Calculations with PBEsol in the unnamed code provided the density of states near the Fermi level, maximum atomic spin moment and distance to the site's neighbours of 9 point defects in crystals that contain cobalt, which are listed in the table below.

```
crystal	crystal structure	defect	DOS within 0.4 eV of the Fermi level (states/eV per atom)	max. spin moment of an atom (μB)	mean distance to neighbours (Å)
CoRh	Amm2	Fe-doped, −1.2% biaxial strain in the (10-10) plane, cell of 32 atoms	1.25	2.68	2.5892
MnGaCo2	Heusler	Fe-doped, cell of 32 atoms	0.58	2.65	2.4281
Co3Ni3Pt2	Pmmm	8.33% Pd	1.22	1.86	2.6140
Ba3SrCo4O12	Pm	12.5% Fe	0.40	1.80	1.8534
Co	fcc	12.5% Hf	1.23	1.71	2.5298
Co3Ir	Cmmm	16.7% Zn	1.44	1.64	2.5528
Co6Ru	C2/m	8.33% Al	1.38	1.50	2.5271
HfCoNiSi2	C2/m	Au-doped, cell of 30 atoms	0.60	0.34	2.3925
CoSi	CsCl type	12.5% Zn	0.76	0.00	2.4817
```

Among these crystals, Co3Ni3Pt2 with 8.33% Pd has the largest distance to the site's neighbours, at 2.6140 Å, and Ba3SrCo4O12 with 12.5% Fe the smallest, at 1.8534 Å. In general, a larger distance to the site's neighbours goes with a higher density of states near the Fermi level, although the trend is not strict. Co3Ni3Pt2 with 8.33% Pd and Co6Ru with 8.33% Al run against this tendency. Co3Ni3Pt2 with 8.33% Pd has the larger distance to the site's neighbours of the two (2.6140 Å and 2.5271 Å), while its density of states near the Fermi level is lower (1.22 states/eV per atom and 1.38 states/eV per atom).